Crystals of space group Pm-3n: calculated minimum optical phonon frequency, shear modulus and lattice parameter a

Here we gather the calculated minimum optical phonon frequency, shear modulus and lattice parameter a of 13 crystals of space group Pm-3n. Every value was obtained with MACE-MPA-0 using MACE 0.3.16.

| crystal | min. optical phonon at Γ (cm⁻¹) | shear modulus (GPa) | a (Å) |
|---|---|---|---|
| TiMo3 | 71.05 | 32.20 | 5.02 |
| Ta3Ir | 77.96 | 96.97 | 5.14 |
| Ta3Pd | 79.25 | 72.50 | 5.15 |
| MnW3 | 32.40 | 79.03 | 4.91 |
| Fe3As | 75.30 | 56.27 | 4.60 |
| TaNb3 | 72.43 | 46.84 | 5.31 |
| Hf3Pt | 16.13 | 23.29 | 5.40 |
| AgMo3 | 73.14 | 63.97 | 5.04 |
| Ta3Pt | 76.22 | 105.15 | 5.15 |
| NbMo3 | 68.30 | 25.49 | 5.14 |
| TcW3 | 79.12 | 110.99 | 4.98 |
| NiMo3 | 89.06 | 94.62 | 4.90 |
| Mn3Si | 102.20 | 104.60 | 4.46 |

The two ends of the table in minimum optical phonon frequency are Mn3Si, with 102.20 cm⁻¹, and Hf3Pt, with 16.13 cm⁻¹, the former having the highest minimum optical phonon frequency and the latter the lowest minimum optical phonon frequency. The table suggests that the shear modulus follows the minimum optical phonon frequency in the same direction, so that a higher minimum optical phonon frequency generally goes along with a higher shear modulus. Ta3Pd and Ta3Pt run against this tendency. Ta3Pd has the higher minimum optical phonon frequency (79.25 cm⁻¹ against 76.22 cm⁻¹), while its shear modulus of 72.50 GPa is lower than the 105.15 GPa of Ta3Pt. Although Ta3Pd and TcW3 hardly differ in minimum optical phonon frequency (79.25 cm⁻¹ and 79.12 cm⁻¹), they are clearly apart in shear modulus, the values being 72.50 GPa for Ta3Pd and 110.99 GPa for TcW3.